## Films with (010) faces: minimum direct gap, electron affinity and ionisation energy

This table collects calculated minimum direct gap, electron affinity and ionisation energy for 15 films with (010) faces. The calculations were carried out in CP2K with PBE. Prior to the calculations reported here, each structure was relaxed with r2SCAN.

```
crystal,crystal structure,film,minimum direct gap (eV),electron affinity (eV),ionisation energy (eV)
Al4GaAs5(010),Cm,6.0 Å,0.6,4.997,5.39
LuScAlN3(010),Imm2,4.5 Å,1.0,2.284,3.33
ZrGeO4(010),Cmmm,13.4 Å,1.2,6.215,7.38
TiGeO4(010),Cmmm,13.0 Å,1.3,6.349,7.67
Sr3P4(010),Fdd2,4.3 Å,1.4,1.871,3.23
YScInN3(010),Imm2,9.5 Å,1.4,2.573,3.82
GaAlAs2(010),Cm,10.0 Å,1.6,3.879,5.31
MgCd2S3(010),Imm2,12.2 Å,2.0,4.286,6.33
NbVO5(010),Cm,7.4 Å,2.1,5.131,7.12
ZrO2(010),P2_1/c,7.8 Å,2.1,1.548,3.69
LaLuO3(010),P2_1/m,5.6 Å,2.6,1.326,3.66
NaHO(010),P2_1/m,6.7 Å,2.8,1.376,4.05
NbAlO4(010),Pbcn,11.3 Å,2.8,4.057,6.79
ZrHfO4(010),Pmmn,7.1 Å,3.6,2.449,5.98
YNbO4(010),Imm2,6.6 Å,4.1,2.662,6.65
```

Of the crystals in the table, TiGeO4(010) has the highest ionisation energy (7.67 eV) and Sr3P4(010) has the lowest ionisation energy (3.23 eV). Crystals whose electron affinity is larger mostly turn out to have a higher ionisation energy as well. Al4GaAs5(010) and YNbO4(010) are a case where the tendency fails, since Al4GaAs5(010) has the larger electron affinity (4.997 eV compared with 2.662 eV) but an ionisation energy that is lower (5.39 eV compared with 6.65 eV). The 3 crystals that contain niobium have a mean ionisation energy of 6.85 eV, whereas the others have a mean of 4.99 eV.